### A look at density, lattice parameter a and band gap in crystals with the rock-salt structure

None of the values below were measured. The density, lattice parameter a and band gap of these 12 crystals with the rock-salt structure were calculated with PBEsol in the unnamed plane-wave code. Mean atomic mass comes straight from the formula rather than from the calculations.

```
crystal,mean atomic mass (u),density (g/cm³),a (Å),band gap (eV)
TaN,97.48,15.46,4.376,0.0
CoO,37.47,6.86,4.171,0.0
AgBr,93.89,6.83,5.676,0.5
SnTe,123.16,6.58,6.289,0.2
BAs,42.87,5.98,4.567,0.0
BN,12.41,3.90,3.483,1.3
CsBr,106.41,3.79,7.196,4.3
LiBr,43.42,3.64,5.412,5.0
RbBr,82.69,3.43,6.843,4.2
CsCl,84.18,3.41,6.900,4.8
NaBr,51.45,3.28,5.927,4.1
KBr,59.50,2.81,6.549,4.3
```

Consider LiBr 5.0 eV, NaBr 4.1 eV, KBr 4.3 eV, RbBr 4.2 eV, CsBr 4.3 eV. One element moves down its group at each step, but the band gap goes up at some steps and down at others. Where the band gap is larger, the density is mostly lower. LiBr and NaBr go against this tendency. LiBr has the larger band gap (5.0 eV against 4.1 eV), yet its density is higher than that of NaBr: 3.64 g/cm³ compared with 3.28 g/cm³. Likewise, the band gap of AgBr is larger than that of BAs, 0.5 eV compared with 0.0 eV, and still its density is higher: 6.83 g/cm³ for AgBr, 5.98 g/cm³ for BAs.